## Results for crystals that contain aluminium: effective electron mass and band gap

For 15 crystals that contain aluminium, the table shows the effective electron mass and band gap. These were obtained from RPBE calculations in VASP. The geometry of each crystal was relaxed beforehand, using PBE. The mean atomic mass follows directly from the formula. No calculation is needed for it.

```
crystal    structure  electron mass (mₑ)  band gap (eV)  mean atomic mass (u)
AlGaInAs3       Imm2                0.03          0.404                 72.72
AlIn2As2P       Imm2                0.05          0.473                 72.91
AlGaIn2S6         R3                0.10          0.786                 51.87
YAlIn2N4          Cm                0.15          0.735                 50.19
AlGaS3           R3c                0.16          1.481                 38.58
Al2Ga6P7N         Pm                0.17          0.827                 43.95
ScAlIn2N4         Cm                0.18          1.185                 44.70
AlGaIn2O6         R3                0.22          2.051                 42.23
AlInCdO4         R3m                0.22          1.056                 45.46
AlInO3           R3c                0.28          2.410                 37.96
Al6AsP5         P31m                0.33          1.988                 32.64
AlPO4         P3_221                0.52          5.732                 20.33
Sc2AlInN4         Cm                0.53          1.356                 35.97
Ba2TaAlO6      Fm-3m                0.90          3.584                 57.86
BaZrAl2O6        R32                0.91          3.097                 37.85
```

In most cases, a larger band gap goes with a larger effective electron mass. The tendency fails for AlGaS3 and AlInCdO4. Of the two, AlGaS3 has the larger band gap, with 1.481 eV against 1.056 eV. But the effective electron mass of AlGaS3 is smaller: 0.16 mₑ against 0.22 mₑ.

The band gap is largest for AlPO4, with 5.732 eV. It is smallest for AlGaInAs3, with 0.404 eV. The mean band gap is 2.988 eV for the 6 crystals that contain oxygen. It is 1.026 eV for the remaining crystals.